# Maximum gap near the Fermi level and distance to the site's neighbours calculated for point defects in crystals that contain zinc

The following table reports calculated maximum gap near the Fermi level and distance to the site's neighbours for 6 point defects in crystals that contain zinc, obtained with BEEF-vdW in VASP.

| crystal | crystal structure | defect | max. gap near the Fermi level (eV) | mean distance to neighbours (Å) |
|---|---|---|---|---|
| ZnS | R3m | 20% Sb | 0.248 | 2.8195 |
| ZnCu2GeS4 | I-42m | In-doped, cell of 40 atoms | 0.407 | 2.4875 |
| ZnTe | zinc blende | C-doped, cell of 32 atoms | 1.103 | 2.4797 |
| ZnO | wurtzite | Te-doped, cell of 36 atoms | 1.097 | 2.3684 |
| Cu2ZnSnS4 | I-4 | Ga-doped, cell of 40 atoms | 0.461 | 2.3444 |
| ZnSiO3 | R-3 | B-doped, cell of 40 atoms | 3.092 | 2.0773 |

For the majority of entries, a crystal whose maximum gap near the Fermi level is larger than that of another has a smaller distance to the site's neighbours. Comparing C-doped ZnTe and Ga-doped Cu2ZnSnS4 shows a deviation from this behaviour, since C-doped ZnTe combines a larger maximum gap near the Fermi level (1.103 eV against 0.461 eV) with a distance to the site's neighbours that is larger (2.4797 Å against 2.3444 Å). Separating the 3 crystals that contain sulfur from the rest gives mean values of the distance to the site's neighbours of 2.5505 Å and 2.3085 Å, respectively.